The values of lattice parameter c and mean nearest-neighbour distance below were calculated, not measured. They cover 8 crystals of space group I4/mcm that contain nickel and were obtained with r2SCAN in VASP 6.6.1.

| crystal | c (Å) | mean nearest-neighbour distance (Å) |
|---|---|---|
| Mg2Ni | 5.285 | 2.628 |
| Zr2Ni | 5.240 | 2.707 |
| Hf2Ni | 5.229 | 2.678 |
| Ti2Ni | 4.902 | 2.527 |
| Al2Ni | 4.847 | 2.452 |
| Ta2Ni | 4.841 | 2.558 |
| NiMo2 | 4.781 | 2.485 |
| Ni2B | 4.214 | 2.111 |

Zr2Ni has the largest mean nearest-neighbour distance in the table, at 2.707 Å. Ni2B has the smallest, at 2.111 Å. Crystals with a larger mean nearest-neighbour distance mostly have a larger lattice parameter c as well. Zr2Ni and Mg2Ni go against the tendency. The mean nearest-neighbour distance is larger for Zr2Ni, at 2.707 Å against 2.628 Å. Its lattice parameter c is still smaller, at 5.240 Å against 5.285 Å. The mean nearest-neighbour distance in Ti2Ni 2.527 Å, Zr2Ni 2.707 Å, Hf2Ni 2.678 Å is not monotonic. Yet only one element changes, down its group.